Net spin moment per atom, density of states near the Fermi level and Fermi velocity in a set of crystals of two elements

We used VASP 6.6.1 with BEEF-vdW to calculate the net spin moment per atom, density of states near the Fermi level and Fermi velocity of 8 crystals of two elements. The table shows what came out. The mean atomic mass column is simply worked out from each formula.

```
crystal	structure	net moment per atom (μB)	mean atomic mass (u)	DOS within 0.2 eV of the Fermi level (states/eV per atom)	mean Fermi velocity (×10⁵ m/s)
CoNi	WC type	1.17	59	1.1	3.01
FeCo	CsCl type	2.26	57	0.8	3.72
Ni2Pt	CdI2 type	0.54	104	1.6	2.77
CoPt3	Cu3Au type	0.77	161	1.4	3.08
TiCu3	Cu3Au type	0.37	60	1.4	2.44
CrB2	P6/mmm	0.43	25	0.7	3.00
VCo2	Immm	0.52	56	1.5	2.37
CoNi2	CdI2 type	1.00	59	1.3	2.92
```

When we compare the Fermi velocity with the net spin moment per atom, we see that a higher Fermi velocity usually comes with a larger net spin moment per atom. One case that goes against this is CrB2 compared with Ni2Pt. With a Fermi velocity of 3.00 ×10⁵ m/s against 2.77 ×10⁵ m/s, CrB2 has the higher Fermi velocity, but its net spin moment per atom of 0.43 μB is smaller than the 0.54 μB of Ni2Pt.

The 5 crystals that contain cobalt have a mean net spin moment per atom of 1.14 μB, compared with 0.45 μB for the others. Looking at the net spin moment per atom, the two ends are FeCo (2.26 μB) and TiCu3 (0.37 μB).